I ran 8 crystals that contain carbon through GPAW 26.7.0 at the r2SCAN level. The table gives their formation energy and minimum direct gap. The mean atomic mass follows from the formula alone. The calculations don't give it.

| crystal | mean atomic mass (u) | formation energy (eV/atom) | minimum direct gap (eV) |
|---|---|---|---|
| ZrSi5Ge2C4 (R3) | 35.41 | 0.0109 | 1.06 |
| Rb2PtC2 (P-3m1) | 78.01 | -0.2090 | 1.25 |
| CaCO3 (Pnma) | 20.02 | -2.4273 | 5.48 |
| SiCO4 (P321) | 17.35 | -1.7000 | 6.64 |
| Si2GeC (I-42d) | 35.20 | 0.1210 | 0.76 |
| Si2CO6 (C222) | 18.24 | -2.1713 | 6.89 |
| CdCN2 (R-3m) | 38.11 | -0.0355 | 2.78 |
| K2CaC2O6 (R-3m) | 21.66 | -2.1841 | 5.14 |

If you sort by minimum direct gap, the formation energy mostly drops as you go. A larger minimum direct gap tends to mean a lower formation energy. K2CaC2O6 and SiCO4 are a counterexample. With 6.64 eV against 5.14 eV, SiCO4 has the larger minimum direct gap. But its formation energy is higher: -1.7000 eV/atom, against -2.1841 eV/atom for K2CaC2O6. Group the crystals by whether they contain oxygen. The 4 that do have a mean formation energy of -2.1207 eV/atom. The others come to -0.0281 eV/atom.